This table shows the volume per atom, band gap and density of states near the Fermi level of 14 crystals that contain fluorine. None of the values is measured: all were calculated in VASP 6.6.1 with PBEsol.

| crystal | structure | volume per atom (Å³) | band gap (eV) | DOS within 0.2 eV of the Fermi level (states/eV per atom) |
|---|---|---|---|---|
| LiIn2F6 | P321 | 13.9 | 0.000 | 0.1 |
| CrMoN3F3 | Cm | 14.3 | 0.000 | 0.2 |
| Cu2PF | R-3m | 12.2 | 0.000 | 0.3 |
| Cs2AuF4 | I4/mmm | 21.6 | 0.000 | 0.4 |
| K2AgPdF6 | Fm-3m | 15.7 | 0.000 | 0.4 |
| VNF | Cmmm | 10.5 | 0.000 | 0.4 |
| Ba2Fe2S2OF2 | I4/mmm | 17.4 | 0.000 | 0.5 |
| Cs2LiMnF6 | Fm-3m | 15.3 | 0.000 | 0.5 |
| AgPbF6 | P-1 | 16.4 | 0.000 | 0.5 |
| NbAsF | Cmmm | 16.9 | 0.000 | 0.6 |
| AgF | rock salt | 14.5 | 0.000 | 0.6 |
| NaFeF3 | Cmcm | 11.4 | 0.000 | 0.7 |
| KCoF3 | cubic perovskite | 13.1 | 0.000 | 0.9 |
| MgCuNF | P3m1 | 13.3 | 0.000 | 1.2 |

- The volume per atom ranges from 10.5 Å³ for VNF to 21.6 Å³ for Cs2AuF4.
- In this table the density of states near the Fermi level and the volume per atom show no clear relation to each other.
- If we take the 3 crystals that contain nitrogen, their mean volume per atom is 12.7 Å³. For the remaining crystals it is 15.3 Å³.

Band gaps calculated with PBEsol are usually smaller than measured ones.